### Table of distance to the site's neighbours and change in volume per atom for point defects in crystals that contain sulfur

We calculated the distance to the site's neighbours and change in volume per atom of 8 point defects in crystals that contain sulfur with MACE-MPA-0+D3(BJ), using MACE, and list them in the following table.

| crystal | crystal structure | defect | mean distance to neighbours (Å) | change in volume (%) |
|---|---|---|---|---|
| Ga4Se3S | P3m1 | 25% Zn, +2% biaxial strain in the (0001) plane | 2.367 | -4.52 |
| MoSeS | P-6m2 | 12.5% N | 2.031 | -1.30 |
| SnSeS | P-3m1 | 25% Ta, −0.8% biaxial strain in the (0001) plane | 2.590 | -0.68 |
| BaYCuS3 | Cmcm | Zn-doped, cell of 36 atoms | 2.354 | 0.13 |
| WMoSe2S2 | P3m1 | In-doped, cell of 24 atoms | 2.637 | 1.58 |
| WMoTeS3 | P3m1 | 16.7% Cl | 2.544 | 2.56 |
| MoTeS | Cm | 25% Bi | 3.008 | 8.17 |
| MoS2 | P6_3/mmc | 25% I | 2.749 | 10.03 |

A larger change in volume per atom mostly goes with a larger distance to the site's neighbours, though not in every case. Exceptions exist. One is MoSeS with 12.5% N, whose change in volume per atom of -1.30 % is larger than the -4.52 % of Ga4Se3S with 25% Zn, while its distance to the site's neighbours of 2.031 Å is smaller than the 2.367 Å of Ga4Se3S with 25% Zn. For the 4 crystals that contain selenium, the mean distance to the site's neighbours comes to 2.406 Å. The other crystals average 2.664 Å.